Table of mean nearest-neighbour distance, Young's modulus and Debye temperature for crystals of four elements

For 19 crystals of four elements, the mean nearest-neighbour distance, Young's modulus and Debye temperature were calculated with PET-MAD-S 1.6+D3(BJ) in UPET. The results follow.

\begin{tabular}{lrrrr}
\hline
crystal & structure & mean nearest-neighbour distance (Å) & Young's modulus (GPa) & elastic Debye temperature (K) \\
\hline
Hg6Te4SeS & C222 & 2.713 & 32.16 & 128.8 \\
Zn2Cd3Te3S2 & R3m & 2.559 & 34.81 & 168.6 \\
CsRbSnCl6 & F-43m & 2.706 & 21.76 & 169.8 \\
AlAgTeSe & I2\_12\_12\_1 & 2.522 & 41.25 & 189.8 \\
Zn2CdHgSe4 & R3m & 2.509 & 52.50 & 202.0 \\
Ba6BiAsN2 & Fm-3m & 2.932 & 69.51 & 226.6 \\
Sc2In2As3F3 & C2 & 2.305 & 45.16 & 229.2 \\
Zn3HgSe2S2 & Pmm2 & 2.395 & 61.95 & 237.7 \\
AlGa3Bi2As2 & Cm & 2.525 & 82.25 & 253.9 \\
Ga3In2SbAs4 & I-4m2 & 2.532 & 78.38 & 264.1 \\
BeCdSeS & P3m1 & 2.287 & 66.67 & 282.0 \\
Al2Ga3Sb3As2 & Imm2 & 2.517 & 84.45 & 290.6 \\
Ga4SbAs2P & Cm & 2.419 & 99.37 & 320.9 \\
AlCuSeS & Cc & 2.292 & 82.11 & 333.3 \\
AlGaIn2S6 & R3 & 2.438 & 88.43 & 339.8 \\
La2CdNiO6 & R3 & 2.018 & 111.03 & 343.5 \\
ZrHfSi2S2 & Imma & 2.589 & 219.06 & 478.9 \\
LuScInN3 & Imm2 & 2.280 & 310.21 & 552.3 \\
Al3GaPN3 & P6\_3mc & 1.964 & 227.58 & 701.3 \\
\hline
\end{tabular}

Of all entries, Al3GaPN3 has the highest Debye temperature, at 701.3 K. Hg6Te4SeS has the lowest, at 128.8 K. The Debye temperature and the Young's modulus broadly increase together across the table. Compare Zn3HgSe2S2 and Ba6BiAsN2. The Debye temperature is higher for Zn3HgSe2S2 (237.7 K) than for Ba6BiAsN2 (226.6 K), while the Young's modulus is lower for Zn3HgSe2S2 (61.95 GPa) than for Ba6BiAsN2 (69.51 GPa). For the 3 entries that contain nitrogen, the mean Debye temperature comes to 493.4 K. For the rest it is 264.6 K.